For 8 crystals of space group P6_3/mmc, the electron–phonon coupling constant, volume per atom and basal-plane phonon-limited resistivity at 300 K were computed with PBEsol using the unnamed code, and the results are collected in the following table. The mean atomic mass in the table is not a calculated result but follows from the chemical formula.

```
crystal   electron–phonon coupling λ  mean atomic mass (u)  volume per atom (Å³)  basal-plane phonon-limited resistivity at 300 K (μΩ cm)
BaZnSi                         0.302                  76.9                  25.8                                                     54.2
Zr2S                           0.286                  71.5                  19.7                                                     57.6
Nb2Al3Ir                       0.369                  76.5                  15.3                                                     56.2
InCu3                          0.300                  76.4                  13.6                                                      5.9
Ni3Sb                          0.236                  74.5                  12.4                                                     24.6
Cu3Ge                          0.292                  65.8                  12.2                                                      7.9
AlCu3                          0.257                  54.4                  12.0                                                      5.0
V2AlC                          0.263                  35.2                  11.7                                                     12.6
```

The lowest basal-plane phonon-limited resistivity at 300 K was calculated for AlCu3, 5.0 μΩ cm, whereas Zr2S reaches the highest basal-plane phonon-limited resistivity at 300 K in the set, 57.6 μΩ cm. A broad positive relation between basal-plane phonon-limited resistivity at 300 K and volume per atom is observed: a higher basal-plane phonon-limited resistivity at 300 K mostly goes with a larger volume per atom. Compare V2AlC and InCu3: the basal-plane phonon-limited resistivity at 300 K is higher for V2AlC (12.6 μΩ cm against 5.9 μΩ cm), whereas the volume per atom of V2AlC is smaller (11.7 Å³ against 13.6 Å³). This does not follow the tendency. A mean basal-plane phonon-limited resistivity at 300 K of 6.3 μΩ cm is obtained for the 3 crystals that contain copper, compared with 41.0 μΩ cm for the others.